### Results for crystals that contain nitrogen, mean nearest-neighbour distance and formation energy

I calculated the mean nearest-neighbour distance and formation energy of 17 crystals that contain nitrogen with r2SCAN+D3(BJ) in VASP. The results are in the table. The mean atomic masses are taken from the formulas and were not calculated.

| crystal | mean nearest-neighbour distance (Å) | mean atomic mass (u) | formation energy (eV/atom) |
|---|---|---|---|
| Na2La2NCl5 (I4/mmm) | 2.7414 | 51.5 | -1.99 |
| MoN (P6_3mc) | 2.1398 | 55.0 | -0.60 |
| GaBPN (P-6m2) | 1.8402 | 31.4 | -0.16 |
| AlIn2B3N6 (P3m1) | 1.8338 | 31.1 | -0.06 |
| Sc3B5N8 (P3m1) | 1.7601 | 18.8 | -0.54 |
| AlB4Sb2N3 (Cm) | 1.6430 | 35.6 | 0.02 |
| InB5N6 (P-6m2) | 1.6240 | 21.1 | 0.34 |
| InBN2 (Pmm2) | 1.6160 | 38.4 | -0.06 |
| InB3N4 (C2/m) | 1.5549 | 25.4 | -0.55 |
| ScB3N4 (C2/m) | 1.5389 | 16.7 | -1.09 |
| GaB2N3 (R32) | 1.5337 | 22.2 | -0.61 |
| AlGaB10As2N10 (P1) | 1.5313 | 20.6 | -0.99 |
| B6PN5 (P-6m2) | 1.5275 | 13.8 | -0.63 |
| B6SbN5 (Amm2) | 1.5044 | 21.4 | -0.36 |
| AlB7N8 (P-6m2) | 1.5024 | 13.4 | -1.01 |
| InB7N8 (Cm) | 1.4877 | 18.9 | -0.98 |
| AlB7N8 (Imm2) | 1.4721 | 13.4 | -1.15 |

- Na2La2NCl5 has the largest mean nearest-neighbour distance in the table (2.7414 Å). The smallest mean nearest-neighbour distance belongs to AlB7N8 (Imm2) (1.4721 Å).
- On the whole, the mean atomic mass is higher where the mean nearest-neighbour distance is larger.
- An exception is Sc3B5N8: its mean nearest-neighbour distance is larger than that of GaB2N3 (1.7601 Å against 1.5337 Å), yet its mean atomic mass is lower (18.8 u against 22.2 u).
- InB5N6 and InBN2 have nearly the same mean nearest-neighbour distance (1.6240 Å and 1.6160 Å) but clearly different mean atomic masses (21.1 u and 38.4 u).